Crystals that contain arsenic: calculated Debye temperature, volume per atom and estimated Vickers hardness

The table contains 11 crystals that contain arsenic. For each crystal it shows the Debye temperature, volume per atom and estimated Vickers hardness, calculated with MACE-MPA-0 in MACE 0.3.16.

| crystal | structure | elastic Debye temperature (K) | volume per atom (Å³) | estimated Vickers hardness (GPa) |
|---|---|---|---|---|
| AlIn5As2P4 | Cm | 276 | 26.446 | 4.2 |
| AlGa4Sb3As2 | Imm2 | 256 | 27.193 | 4.1 |
| Al5As4P | R3m | 386 | 22.803 | 5.5 |
| Al2In4Sb3As3 | C2 | 220 | 30.408 | 3.2 |
| Al2Ga4As3P3 | P1 | 366 | 22.245 | 5.8 |
| Al2GaBAs4 | Pmm2 | 341 | 21.062 | 5.2 |
| In8AsP7 | R3 | 258 | 24.809 | 3.9 |
| GaIn2AsN2 | Imm2 | 296 | 17.994 | 5.0 |
| Al2In2Sb3As | Amm2 | 221 | 31.141 | 3.2 |
| Al3Ga2As4P | Imm2 | 355 | 22.950 | 5.5 |
| In5SbAs4 | R3m | 199 | 30.998 | 2.8 |

- As a rule of thumb for this table, the higher the Debye temperature, the higher the estimated Vickers hardness. Not every pair of crystals follows it.
- Compare Al5As4P and Al2Ga4As3P3. Al5As4P has the higher Debye temperature, 386 K against 366 K. Its estimated Vickers hardness, however, is lower: 5.5 GPa against 5.8 GPa.
- The estimated Vickers hardness is highest for Al2Ga4As3P3, at 5.8 GPa, and lowest for In5SbAs4, at 2.8 GPa.
- The mean estimated Vickers hardness is 3.3 GPa for the 4 crystals that contain antimony and 5.0 GPa for the crystals that do not.